# Computed formation energy and mean nearest-neighbour distance for crystals that contain oxygen

For 13 crystals that contain oxygen, the formation energy and mean nearest-neighbour distance were calculated with MACE-MPA-0+D3(BJ) using MACE, and the results are collected below. Mean atomic masses follow directly from the formulas and are not calculation results.

```
crystal      structure  formation energy (eV/atom)  mean nearest-neighbour distance (Å)  mean atomic mass (u)
AlGaO3             R-3                     −2.6698                               1.8849                 28.94
HfTiO4          P4/nbm                     −3.4758                               1.9307                 48.39
YAgH4O4           P2/m                     −1.6231                               1.2530                 26.48
ZnSnO2            P4mm                     −1.2600                               2.0737                 54.02
AlInO3              Cm                     −2.3714                               1.9066                 37.96
NaNbO3            C2/c                     −2.5419                               2.0061                 32.78
Ti2SnPbO6         I4mm                     −2.5129                               1.9784                 51.76
Y2Si2O7           C2/m                     −3.4593                               1.7506                 31.45
Y2ScCu2AgO6         C2                     −2.4418                               1.9812                 46.14
Ba2TaBiO6          R-3                     −2.7743                               2.1905                 76.06
SiO2          P4_32_12                     −2.9922                               1.6255                 20.03
LaYScAlO6           R3                     −3.6384                               2.0118                 39.57
In2O3             Ia-3                     −1.8197                               2.1559                 55.53
```

The table shows no clear relation between mean atomic mass and formation energy. The highest formation energy in the table belongs to ZnSnO2 (−1.2600 eV/atom), the lowest formation energy to LaYScAlO6 (−3.6384 eV/atom).